The minimum optical phonon frequency, maximum zone-centre phonon frequency without LO shift and mean nearest-neighbour distance of 8 crystals with the fluorite structure that contain silicon were calculated with PET-OMat-S in UPET 0.3.1 and are gathered in the table that follows.

```
crystal  min. optical phonon at Γ (cm⁻¹)  max. phonon at Γ, no LO shift (cm⁻¹)  mean nearest-neighbour distance (Å)
CoSi2                                318                                 341.9                                2.320
CrSi2                                252                                 309.0                                2.438
TiSi2                                236                                 308.0                                2.571
NiSi2                                293                                 300.1                                2.351
RuSi2                                271                                 289.8                                2.459
PtSi2                                223                                 266.6                                2.526
PdSi2                                236                                 239.2                                2.512
SiGe2                                146                                 214.8                                2.666
```

Of the crystals in the table, SiGe2 has the largest mean nearest-neighbour distance, at 2.666 Å, and CoSi2 has the smallest, at 2.320 Å. As a rule, though with exceptions, a crystal whose minimum optical phonon frequency is higher has a smaller mean nearest-neighbour distance. Not every pair follows it, however. For TiSi2 the minimum optical phonon frequency is 236 cm⁻¹ and for PtSi2 it is 223 cm⁻¹, so TiSi2 has the higher minimum optical phonon frequency, but its mean nearest-neighbour distance of 2.571 Å is larger than the 2.526 Å found for PtSi2. Replacing one element by the next one down its group raises the mean nearest-neighbour distance at every step: NiSi2 2.351 Å, PdSi2 2.512 Å, PtSi2 2.526 Å.